This table covers 11 carbon-doped crystals. For each crystal it gives change in volume per atom, distance to the site's neighbours and substitution energy. The values come from PET-OMat-S calculations run in UPET.

```
crystal,crystal structure,defect,change in volume (%),mean distance to neighbours (Å),substitution energy (eV)
Pd2SiGe,Pmc2_1,"C-doped, cell of 32 atoms",-1.257,2.6031,4.13
YSc5N6,P2/m,"C-doped, cell of 24 atoms",0.894,2.3004,3.74
LaTaN2O,Fmmm,"C-doped, cell of 30 atoms",0.591,2.1044,3.35
Sc3ZrN4,Pm-3m,"C-doped, cell of 32 atoms",0.648,2.2672,2.86
Al3Ga2InAs6,Cm,"C-doped, cell of 24 atoms",-5.002,2.1152,2.63
Co,fcc,"C-doped, cell of 27 atoms",0.306,2.5607,2.08
MnB2,P6/mmm,"C-doped, cell of 24 atoms",1.105,1.6368,1.82
ZrN,rock salt,"C-doped, cell of 32 atoms",0.487,2.2814,1.47
HfN,rock salt,"C-doped, cell of 32 atoms",0.559,2.2466,1.21
CrMo7N8,Cm,"C-doped, cell of 32 atoms",0.316,2.1497,0.96
TaWN2,Pmm2,"C-doped, cell of 32 atoms",0.100,2.2121,0.39
```

The change in volume per atom does not follow the distance to the site's neighbours in any clear way here. For C-doped Al3Ga2InAs6 the distance to the site's neighbours is 2.1152 Å, and for C-doped CrMo7N8 it is 2.1497 Å. These are close. The change in volume per atom is -5.002 % and 0.316 %, which is a clear difference. The mean change in volume per atom is 0.514 % for the 7 crystals that contain nitrogen and -1.212 % for all others.

All defects are treated as neutral. The defect energies assume that atoms are exchanged with the pure elements.